Below are band gaps of 7 crystals of three elements, calculated with PBE+D4 using VASP 6.6.1. Before these calculations, all structures had been relaxed with PBE. The mean atomic mass follows directly from each formula and is not a result of the calculations. Band gaps calculated with PBE+D4 are usually smaller than measured ones.

| crystal | structure | band gap (eV) | mean atomic mass (u) |
|---|---|---|---|
| Na2LiF3 | P-3m1 | 6.52 | 18.32 |
| AlSbO4 | P3_121 | 2.64 | 35.46 |
| CsClO4 | F-43m | 5.28 | 38.73 |
| LaBO3 | P2_1/m | 4.08 | 39.54 |
| CsMgCl3 | P6_3/mmc | 5.12 | 52.71 |
| Al2CuAg | Imm2 | 0.00 | 56.34 |
| AlAgTe2 | R-3m | 0.00 | 97.51 |

Averaged over the 3 crystals that contain aluminium, the band gap is 0.88 eV. The remaining crystals average 5.25 eV. Crystals with a higher mean atomic mass mostly have a smaller band gap. The trend does not hold for CsMgCl3 and AlSbO4. Although the mean atomic mass of CsMgCl3 is higher (52.71 u versus 35.46 u), its band gap is larger (5.12 eV versus 2.64 eV).